This table covers 7 films with (100) faces and gives maximum atomic spin moment and density of states near the Fermi level for each. The values come from AM05 calculations run in SIESTA. The structures were relaxed beforehand with PBE.

```
crystal,crystal structure,film,max. spin moment of an atom (μB),DOS within 0.2 eV of the Fermi level (states/eV per atom)
V2SO3(100),–,"9 Å, S at the surface",1.36,0.4
CrTeC(100),Pmn2_1,6.8 Å,2.24,0.3
TiFeB2(100),Pmn2_1,9.1 Å,1.11,0.6
TiVO4(100),Cmmm,9.8 Å,0.99,0.4
V2SeO3(100),–,"9 Å, Se at the surface",1.41,0.5
FeCoPd(100),I4mm,7.0 Å,3.17,1.0
VO2(100),–,"9 Å, O at the surface",1.33,0.4
```

No clear link between density of states near the Fermi level and maximum atomic spin moment appears here. The mean density of states near the Fermi level is 0.4 states/eV per atom for the 4 crystals that contain vanadium, and 0.6 states/eV per atom for the rest. The highest density of states near the Fermi level belongs to FeCoPd(100) (1.0 states/eV per atom), and the lowest density of states near the Fermi level to CrTeC(100) (0.3 states/eV per atom).